The table below lists the isotopically pure lattice thermal conductivity at 300 K, density and formation energy of 6 crystals that contain molybdenum, all calculated with rVV10 in the unnamed plane-wave code.

```
crystal,"lattice thermal conductivity at 300 K, single isotopes (W/(m K))",density (g/cm³),formation energy (eV/atom)
MoS2 (P6_3/mmc),64.26,4.781,-0.9695
MoSeS (P-6m2),41.18,5.765,-0.7697
MoSe2 (P6_3/mmc),29.62,6.586,-0.5938
MoSe2 (R3m),28.37,6.598,-0.5936
MoTe2 (P6_3mc),13.48,7.241,-0.1721
MoTe2 (R3m),14.55,7.291,-0.1767
```

There are no exceptions at all: the sequence by formation energy is the sequence by isotopically pure lattice thermal conductivity at 300 K turned around. At the top end for isotopically pure lattice thermal conductivity at 300 K is MoS2 with 64.26 W/(m K). At the bottom is MoTe2 (P6_3mc) with 13.48 W/(m K).